The table below gives the surface energy and mean nearest-neighbour distance for 11 films with (010) faces that contain oxygen, all of them calculated with MACE-MPA-0 in MACE.

```
crystal         crystal structure    film  surface energy (J/m²)  mean nearest-neighbour distance (Å)
TiGeO4(010)                  Cmmm   6.5 Å                    0.6                                 1.86
SnSiO4(010)                  Cmmm  12.9 Å                    1.1                                 1.87
MgTiCu2O4(010)               C2/m   6.1 Å                    0.7                                 1.87
Y2Hf2O7(010)                 C2/m   9.4 Å                    1.3                                 2.02
Li4SiGeO6(010)                 Cm   9.5 Å                    0.6                                 1.76
MgZnO2(010)                    Cm   6.5 Å                    1.1                                 1.93
TaNbO5(010)                P2_1/m   9.6 Å                    0.7                                 1.90
Sr2CuO3(010)                 Immm   4.0 Å                    0.9                                 2.09
ZrO2(010)                    Pnma   6.0 Å                    0.5                                 1.98
La2MgTiO6(010)             P2_1/c   8.4 Å                    1.0                                 2.04
SiGeN2O(010)                   Cc  11.3 Å                    1.7                                 1.69
```

- I find the largest mean nearest-neighbour distance for Sr2CuO3(010) (2.09 Å) and the smallest mean nearest-neighbour distance for SiGeN2O(010) (1.69 Å).
- In this table I find no clear relation between the mean nearest-neighbour distance and the surface energy.
- Although the mean nearest-neighbour distance is almost equal for TiGeO4(010) (1.86 Å) and SnSiO4(010) (1.87 Å), the surface energy is 0.6 J/m² for the former and 1.1 J/m² for the latter.